Calculated minimum direct gap, density and mean nearest-neighbour distance of crystals of space group P6_422

For 7 crystals of space group P6_422, the table gives the minimum direct gap, density and mean nearest-neighbour distance as calculated with PBE in Quantum ESPRESSO 7.5. Measured volumes are generally a little smaller than those from PBE, so densities from PBE are slightly too low.

```json
[
  {"crystal": "CrSi2", "minimum direct gap (eV)": 0.5, "density (g/cm³)": 5.036, "mean nearest-neighbour distance (Å)": 2.47},
  {"crystal": "HfO2", "minimum direct gap (eV)": 4.5, "density (g/cm³)": 4.619, "mean nearest-neighbour distance (Å)": 1.96},
  {"crystal": "ZnS", "minimum direct gap (eV)": 1.6, "density (g/cm³)": 4.455, "mean nearest-neighbour distance (Å)": 2.39},
  {"crystal": "MgTe", "minimum direct gap (eV)": 1.6, "density (g/cm³)": 4.146, "mean nearest-neighbour distance (Å)": 2.84},
  {"crystal": "BSbO4", "minimum direct gap (eV)": 2.2, "density (g/cm³)": 3.665, "mean nearest-neighbour distance (Å)": 1.54},
  {"crystal": "CO2", "minimum direct gap (eV)": 6.3, "density (g/cm³)": 2.969, "mean nearest-neighbour distance (Å)": 1.39},
  {"crystal": "SiO2", "minimum direct gap (eV)": 5.8, "density (g/cm³)": 2.371, "mean nearest-neighbour distance (Å)": 1.62}
]
```

With 6.3 eV, CO2 has the largest minimum direct gap of all, while the minimum direct gap of CrSi2, 0.5 eV, is the smallest in the table. In most cases, where the minimum direct gap is larger, the mean nearest-neighbour distance is smaller. HfO2 and BSbO4 depart from this pattern. The minimum direct gap is larger for HfO2 (4.5 eV) than for BSbO4 (2.2 eV), yet the mean nearest-neighbour distance of HfO2, at 1.96 Å, is larger than the 1.54 Å found for BSbO4. The 4 crystals that contain oxygen have a mean minimum direct gap of 4.7 eV, the others one of 1.2 eV.